Values of Young's modulus, transverse speed of sound and formation energy for a set of crystals of space group Immm

Each row of the table is one of 15 crystals of space group Immm. The Young's modulus, transverse speed of sound and formation energy are given for each. The calculations used PET-MAD-S 1.6 and were run in UPET.

| crystal | Young's modulus (GPa) | transverse speed of sound (km/s) | formation energy (eV/atom) |
|---|---|---|---|
| Sc3Al2N5 | 403.04 | 6.3 | -1.860 |
| YSc2N3 | 334.04 | 5.4 | -2.092 |
| Al2InN3 | 360.39 | 4.9 | -0.806 |
| Sc2InN3 | 313.79 | 4.7 | -1.451 |
| Ti2NbN3 | 336.49 | 4.5 | -1.718 |
| Y2InN3 | 246.80 | 3.9 | -1.327 |
| AlMo3 | 265.38 | 3.5 | -0.154 |
| AlRu3 | 319.70 | 3.5 | -0.142 |
| Hf2TaC3 | 396.73 | 3.5 | -1.025 |
| NbMo3 | 213.37 | 2.9 | -0.063 |
| VPd2 | 206.65 | 2.8 | -0.266 |
| InAs | 79.40 | 2.1 | -0.143 |
| Pb3Se2S | 61.36 | 1.7 | -0.688 |
| Sn3Se2S | 43.20 | 1.7 | -0.415 |
| Rb2CdI3Cl | 16.90 | 1.3 | -1.544 |

Now compare transverse speed of sound and Young's modulus. Crystals with a higher transverse speed of sound mostly have a higher Young's modulus as well. This is a tendency, not a strict rule. The trend does not hold for every pair. Compare Sc2InN3 with Hf2TaC3. The transverse speed of sound of Sc2InN3 is 4.7 km/s, that of Hf2TaC3 is 3.5 km/s. But the Young's modulus of Sc2InN3 is lower, at 313.79 GPa against 396.73 GPa. Look also at Y2InN3 and AlRu3. Here Y2InN3 has the higher transverse speed of sound of the two, with 3.9 km/s against 3.5 km/s. Still, its Young's modulus of 246.80 GPa is lower than the 319.70 GPa found for AlRu3. The mean transverse speed of sound is 5.5 km/s for the 3 crystals that contain scandium. It is 3.0 km/s for the others in the table.